# Results for crystals of space group R-3m that contain platinum: c-axis product of resistivity and mean free path and Drude plasma energy

Below are calculated values of the c-axis product of resistivity and mean free path and Drude plasma energy for 7 crystals of space group R-3m that contain platinum. The method is PBEsol, and the program is VASP. The column with the mean atomic mass is not a computed result. It is derived from the formula.

| crystal | c-axis product of resistivity and mean free path (×10⁻¹⁶ Ω m²) | Drude plasma energy (eV) | mean atomic mass (u) |
|---|---|---|---|
| AuPt | 10.768 | 6.881 | 196.0 |
| Pt | 5.839 | 7.362 | 195.1 |
| CoPt | 8.965 | 6.943 | 127.0 |
| CoNiPt2 | 10.896 | 6.594 | 126.9 |
| NiPt | 5.768 | 7.056 | 126.9 |
| FeCoPt2 | 14.853 | 6.425 | 126.2 |
| FeNi2Pt | 10.341 | 6.293 | 92.1 |

At the top of the range in Drude plasma energy stands Pt, with 7.362 eV. At the bottom stands FeNi2Pt, with 6.293 eV. The table shows an inverse link. A larger c-axis product of resistivity and mean free path mostly comes with a lower Drude plasma energy. CoNiPt2 and FeNi2Pt go against this tendency. The c-axis product of resistivity and mean free path of CoNiPt2 is larger, 10.896 ×10⁻¹⁶ Ω m² against 10.341 ×10⁻¹⁶ Ω m². Yet its Drude plasma energy is higher, 6.594 eV against 6.293 eV.